The following table summarizes the transverse speed of sound, formation energy and Young's modulus calculated for 14 crystals that contain arsenic, where every calculation used PET-OMAD-S in UPET.

| crystal | transverse speed of sound (km/s) | formation energy (eV/atom) | Young's modulus (GPa) |
|---|---|---|---|
| LuYBiAs (R3m) | 1.8 | -1.09 | 73.25 |
| BaLiAs (P-6m2) | 2.1 | -0.95 | 51.46 |
| Al3In3AsP5 (P1) | 2.9 | -0.36 | 87.28 |
| Al5SbAs4 (Imm2) | 3.0 | -0.36 | 87.20 |
| Ga3As2P (Imm2) | 2.8 | -0.34 | 98.86 |
| Al3GaSbAs2P (Pm) | 2.9 | -0.32 | 86.45 |
| Al5In3Sb2As2P4 (Cm) | 2.7 | -0.27 | 78.41 |
| Al2BAsP2 (I-4m2) | 3.9 | -0.24 | 124.20 |
| Ga3SbAsP (P3m1) | 2.6 | -0.23 | 86.77 |
| Mg4Ag4SbAs3 (P-43m) | 1.1 | -0.22 | 21.06 |
| In2AsP (Ima2) | 2.3 | -0.20 | 72.88 |
| Ga3InAsN3 (Cm) | 2.7 | -0.12 | 109.18 |
| Ga2In2Sb3As (R3m) | 2.0 | -0.09 | 56.59 |
| In2BiAs (I-42d) | 1.7 | -0.06 | 47.16 |

In general, a higher transverse speed of sound goes along with a higher Young's modulus in this set. Not all pairs follow the trend. For Al5SbAs4, the transverse speed of sound is higher than for Ga3InAsN3 (3.0 km/s against 2.7 km/s), while the Young's modulus of Al5SbAs4 (87.20 GPa) is lower than that of Ga3InAsN3 (109.18 GPa). Averaged over the 5 crystals that contain aluminium, the transverse speed of sound is 3.1 km/s, compared with 2.1 km/s for the others.

The present calculations say nothing about whether all of these crystals can be made, and some have so far been described only on paper.